Listed here are 14 crystals that contain nitrogen with their volume per atom, minimum direct gap and effective electron mass. I obtained every value from PBEsol calculations run in VASP.

```
crystal,structure,volume per atom (Å³),minimum direct gap (eV),electron mass (mₑ)
Ga5In2N7,I-4m2,12.449,0.735,0.10
Sb3N5,Cmcm,13.746,0.385,0.10
ScIn5N6,R3,15.276,0.600,0.10
YGaIn2N4,P3m1,15.038,0.430,0.11
AlGaIn2N4,P-42m,13.039,0.765,0.11
Al2Ga3InN6,Pm,11.695,1.447,0.18
YScIn2N4,I-4m2,12.733,1.301,0.19
Y2ScInN4,P2/m,13.092,0.707,0.26
YSc2Al2N5,Immm,10.905,0.725,0.31
Ta3N5,Cmcm,12.710,1.385,0.39
Th2TeN2,I4/mmm,21.335,1.501,0.46
Cd2HgC3N6,C2/m,13.387,1.516,0.79
Hf2CN4,P-3m1,12.053,2.647,1.08
ScAlGaN3,Cc,11.868,3.155,1.12
```

Of all entries, ScAlGaN3 shows the largest minimum direct gap (3.155 eV) and Sb3N5 the smallest (0.385 eV). Crystals with a larger minimum direct gap mostly have a larger effective electron mass as well. AlGaIn2N4 and Y2ScInN4 go against this: AlGaIn2N4 has the larger minimum direct gap of the two (0.765 eV against 0.707 eV), yet its effective electron mass is smaller (0.11 mₑ against 0.26 mₑ). Taking only the 7 crystals that contain indium, the mean minimum direct gap is 0.855 eV, compared with 1.616 eV for all other entries.